**Computed values of density, mean nearest-neighbour distance and net spin moment per atom for crystals that contain cobalt**

For 10 crystals that contain cobalt, the density, mean nearest-neighbour distance and net spin moment per atom were calculated with LDA, using VASP, and the results are collected in the following table.

| crystal | density (g/cm³) | mean nearest-neighbour distance (Å) | net moment per atom (μB) |
|---|---|---|---|
| Zn3Be3FeCo (P-4m2) | 6.9 | 2.3792 | 0.2 |
| Fe2CoNiB4 (Pm) | 7.6 | 1.9408 | 0.1 |
| CoSb (P6/mmm) | 9.3 | 2.5389 | 0.1 |
| Fe3CoNiPd (P4mm) | 9.5 | 2.4222 | 1.8 |
| ZnInCo4 (P-6m2) | 9.6 | 2.3482 | 0.7 |
| Co5NiPd2 (P3m1) | 10.5 | 2.4255 | 1.1 |
| CoAg (NiAs type) | 10.5 | 2.6438 | 0.8 |
| Fe3Co4Pd4Pt (Pmm2) | 11.6 | 2.5573 | 1.4 |
| TaCoNiRu (Pmmm) | 13.4 | 2.5863 | 0.1 |
| CoPt6Si (P4/mmm) | 18.6 | 2.7056 | 0.0 |

At one end of the range lies CoPt6Si, whose density of 18.6 g/cm³ is the highest in the table. At the other end lies Zn3Be3FeCo, with 6.9 g/cm³. A tendency can be seen in the table: where the density is higher, the mean nearest-neighbour distance is usually larger too. An exception to this is found in ZnInCo4 and CoSb. The density of ZnInCo4 is higher (9.6 g/cm³ against 9.3 g/cm³), yet its mean nearest-neighbour distance is smaller, at 2.3482 Å compared with 2.5389 Å. The table may be divided into the 4 crystals that contain iron and the others. The mean density is 8.9 g/cm³ in the first group and 12.0 g/cm³ in the second. It is known that LDA tends to give slightly smaller volumes than measured. The densities are correspondingly slightly too high.